**Point defects in crystals that contain gallium: calculated distance to the site's neighbours and substitution energy**

Calculations with UPET at the PET-OMat-S level yielded the distance to the site's neighbours and substitution energy reported below for 8 point defects in crystals that contain gallium.

\begin{tabular}{lrrrr}
\hline
crystal & crystal structure & defect & mean distance to neighbours (Å) & substitution energy (eV) \\
\hline
GaAs & wurtzite & Fe-doped, cell of 36 atoms & 2.4151 & 1.73 \\
GaCuSe2 & I-42d & Pb-doped, −1.6\% biaxial strain in the (001) plane, cell of 32 atoms & 2.8780 & 1.52 \\
GaInP2 & P3m1 & Pb-doped, cell of 36 atoms & 2.6353 & 1.33 \\
Al3Ga2Sb5 & C2 & Sn-doped, cell of 30 atoms & 2.8638 & 0.61 \\
NaLiGaH2 & I4mm & Zn-doped, cell of 25 atoms & 1.8430 & 0.19 \\
GaBP2 & R3m & Si-doped, +1\% biaxial strain in the (0001) plane, cell of 28 atoms & 2.2437 & 0.18 \\
Al2GaN3 & P3m1 & Si-doped, cell of 24 atoms & 1.7923 & -0.71 \\
GaN & zinc blende & Si-doped, cell of 32 atoms & 1.7991 & -1.14 \\
\hline
\end{tabular}

- Of all entries, Pb-doped GaCuSe2 shows the largest distance to the site's neighbours, 2.8780 Å, and Si-doped Al2GaN3 the smallest, 1.7923 Å.
- Across the table, the distance to the site's neighbours generally follows the substitution energy: where the substitution energy is higher, the distance to the site's neighbours is usually larger too.
- Not all pairs follow the trend. For Fe-doped GaAs, the substitution energy is higher than for Sn-doped Al3Ga2Sb5 (1.73 eV against 0.61 eV), while the distance to the site's neighbours of Fe-doped GaAs (2.4151 Å) is smaller than that of Sn-doped Al3Ga2Sb5 (2.8638 Å).

We treat the defects as neutral and give their energies for the exchange of atoms with the pure elements.